# Estimated Vickers hardness, lattice parameter c and lattice parameter b of crystals of space group Pmc2_1

Here we have 6 crystals of space group Pmc2_1, and for each of them the estimated Vickers hardness, lattice parameter c and lattice parameter b as calculated with PBEsol. The calculations were run in VASP 6.6.1.

```
crystal,estimated Vickers hardness (GPa),c (Å),b (Å)
B2PN,33,4.765,5.0211
InAlN2,12,5.376,5.7597
GaInN2,11,5.451,5.8442
AlGaPN,10,5.686,6.0378
Al2PN,10,5.615,6.0385
GaAlSb2,4,7.131,7.4909
```

There is an inverse tendency here: a larger lattice parameter c usually comes with a lower estimated Vickers hardness. The highest estimated Vickers hardness in the table belongs to B2PN, at 33 GPa, and the lowest to GaAlSb2, at 4 GPa. If we separate out the 3 crystals that contain gallium, their mean estimated Vickers hardness is 8 GPa, against 18 GPa for the rest.